### Computed Young's moduli across crystals that contain indium

So far, 8 crystals that contain indium have been calculated with PET-OMat-S in UPET 0.3.1, and their Young's moduli are listed in the table. Mean atomic masses were taken from the formulas, not from the calculations.

| crystal | mean atomic mass (u) | Young's modulus (GPa) |
|---|---|---|
| Ga6InSb4As3 (R3m) | 89 | 67.4 |
| Sc2InBN4 (P2/m) | 34 | 122.5 |
| Al2Ga5InAs8 (Pm) | 70 | 89.0 |
| Ga3In3Sb2P4 (P3m1) | 77 | 69.1 |
| InBSbAs (P3m1) | 81 | 81.8 |
| Al4InAs2P3 (Cm) | 47 | 101.1 |
| GaIn2Sb2As (Imm2) | 103 | 57.6 |
| Al2In2BiP3 (Amm2) | 73 | 75.4 |

With some exceptions, the crystals whose mean atomic mass is higher show a lower Young's modulus. Against this trend, InBSbAs has a higher mean atomic mass than Ga3In3Sb2P4 (81 u and 77 u), but its Young's modulus of 81.8 GPa is higher than the 69.1 GPa of Ga3In3Sb2P4. Whether each of these crystals can actually be made is not shown by such calculations. Some of them exist only on paper.